For 15 crystals of space group R3, the band gaps have been calculated with TPSS, using VASP. The results are collected in the table below. Before the present calculations, PBEsol had been used to relax the crystal structures. It should be stated that the mean atomic mass follows from the formula alone and is not a calculated quantity.

```
crystal     mean atomic mass (u)  band gap (eV)
FeCo3Si4                      43          0.000
FePt3Si4                      94          0.000
FeRuBi2O6                     67          0.000
Co3PtSi4                      61          0.000
Co3IrSi4                      60          0.000
Si3Pb3N8                      58          0.305
Mg2Zn3CdO6                    38          1.319
MgHgGeSnO6                    51          1.381
MgCdGeSnO6                    42          2.157
AlGaIn2O6                     42          2.190
MgZnGeSnO6                    38          2.506
Li2TaVO6                      34          2.523
Si3Ge3N8                      30          3.042
Li2TaNbO6                     38          3.623
ScAlO3                        24          4.623
```

The table shows a tendency for the band gap to decrease as the mean atomic mass increases, though not without exceptions. The comparison of AlGaIn2O6 with Mg2Zn3CdO6 runs against this tendency. Although the mean atomic mass of AlGaIn2O6 is higher, at 42 u compared with 38 u, its band gap of 2.190 eV is larger than the 1.319 eV of Mg2Zn3CdO6. For the 3 entries that contain iron, the mean band gap amounts to 0.000 eV, as against 1.972 eV for the remainder. The band gap decreases steadily along the series MgZnGeSnO6 2.506 eV, MgCdGeSnO6 2.157 eV, MgHgGeSnO6 1.381 eV, in which one element is replaced by the next heavier member of its group. These calculations leave open whether all of the crystals can actually be made, and some of them have so far existed only on paper.